# Calculated work function and density of states near the Fermi level for films that contain titanium

The table below lists work function and density of states near the Fermi level for 11 films that contain titanium, calculated with optB88-vdW in SIESTA. The calculations used structures previously relaxed with PBE.

| crystal | crystal structure | film | work function (eV) | DOS within 0.2 eV of the Fermi level (states/eV per atom) |
|---|---|---|---|---|
| Ti6CN5(010) | C2/m | 4.5 Å | 3.1 | 0.43 |
| ZrTiSi4(010) | P2_1/m | 5.4 Å | 4.3 | 0.54 |
| HfTiVN3(010) | Imm2 | 8.7 Å | 3.0 | 0.57 |
| TiAgPd2(100) | Pmmn | 9.2 Å | 4.7 | 0.68 |
| HfTiSi4(010) | Amm2 | 7.2 Å | 4.4 | 0.70 |
| Ti3VCN(100) | Imm2 | 8.1 Å | 3.2 | 0.74 |
| Ti3Al2Mo5(010) | – | 12 Å, Al at the surface | 4.4 | 0.96 |
| Ti3Ta2Mo5(010) | – | 12 Å, Ta at the surface | 4.5 | 1.10 |
| TiMo(010) | – | 12 Å, Ti at the surface | 4.2 | 1.22 |
| TiTa3(110) | Fm-3m | 4.7 Å | 4.1 | 1.28 |
| Ti3Ni2Mo5(010) | – | 12 Å, Ni at the surface | 4.0 | 1.35 |

Density of states near the Fermi level is highest for Ti3Ni2Mo5(010) (1.35 states/eV per atom) and lowest for Ti6CN5(010) (0.43 states/eV per atom). No clear link between work function and density of states near the Fermi level appears in these data.